## Band gaps of crystals that contain indium

Here we compare band gaps for 10 crystals that contain indium. The values come from calculations with HISS, run in the unnamed code. Structure relaxation was done separately, with r2SCAN. Unlike the other values, the mean atomic mass is not computed. It is read off the formula.

| crystal | structure | band gap (eV) | mean atomic mass (u) |
|---|---|---|---|
| InFe6Pb5 | Imm2 | 0.0 | 124 |
| GaIn2SbAs2 | I-4m2 | 0.5 | 95 |
| InNi3Sn2 | P6/mmm | 0.0 | 88 |
| In2Ni3Sn | P6/mmm | 0.0 | 87 |
| ScInCu | P6_3/mmc | 0.0 | 74 |
| Al2In2BiP3 | Amm2 | 1.0 | 73 |
| InCuSeS | P1 | 0.7 | 72 |
| Al2GaInP4 | P3m1 | 2.3 | 45 |
| Sc2AlIn2N5 | C2/m | 3.3 | 42 |
| Al3InN4 | Amm2 | 4.0 | 31 |

The 4 crystals that contain aluminium have a mean band gap of 2.6 eV. The others average 0.2 eV. In most cases, the mean atomic mass is lower when the band gap is larger. This is a tendency, not a law. One exception is GaIn2SbAs2 compared with ScInCu. The band gap of GaIn2SbAs2 is larger (0.5 eV against 0.0 eV). Its mean atomic mass, 95 u, is still higher than the 74 u of ScInCu.